**Exercise: elastic constant C33, elastic constant C11 and Young's modulus for a set of crystals of four elements**

We begin with a table of 14 crystals of four elements, giving the elastic constant C33, elastic constant C11 and Young's modulus of each as calculated with SevenNet-l3i5 in the program SevenNet.

```
crystal             C33 (GPa)  C11 (GPa)  Young's modulus (GPa)
Li3VTe3S (R3m)           22.4      13.40                   7.68
Al2Ga4As3N3 (P3m1)      145.1      97.52                  71.90
Ba2CdHgO4 (P4/mmm)       99.0     105.57                  41.11
Zn6Te4SeS (P3)           96.1      73.20                  49.98
Ba3Nb2PbO9 (P-3m1)      133.8     166.80                  99.18
Sr3HfTi2O9 (P-3m1)      273.8     287.64                 238.68
TiNbSiC (R3m)           257.6     238.43                 180.10
Ba2TaSnO6 (P4/mmm)      174.1     251.61                 185.96
MnFeW4B4 (P4/m)         432.6     386.22                 285.56
Ba3Zr2SnO9 (P-3m1)      258.6     262.74                 220.33
Gd8SeS3O8 (P-3m1)       164.7     173.88                 132.45
Fe2BiSbO6 (R3)          136.1     222.04                 104.62
TiAlCo8W2 (P3m1)        262.9     338.76                 162.94
AlCo2Ag2Bi (P3m1)        77.7     125.02                  38.59
```

At one end of the range of Young's moduli stands MnFeW4B4, with 285.56 GPa. At the other end is Li3VTe3S, with 7.68 GPa. As a general tendency, where the elastic constant C33 is higher, the Young's modulus is higher too. Compare TiAlCo8W2 with Ba2TaSnO6. The elastic constant C33 of TiAlCo8W2 is higher (262.9 GPa against 174.1 GPa), while its Young's modulus is lower (162.94 GPa against 185.96 GPa). Splitting the table, the mean Young's modulus is 63.37 GPa for the 3 crystals that contain sulfur and 148.09 GPa for the remaining ones.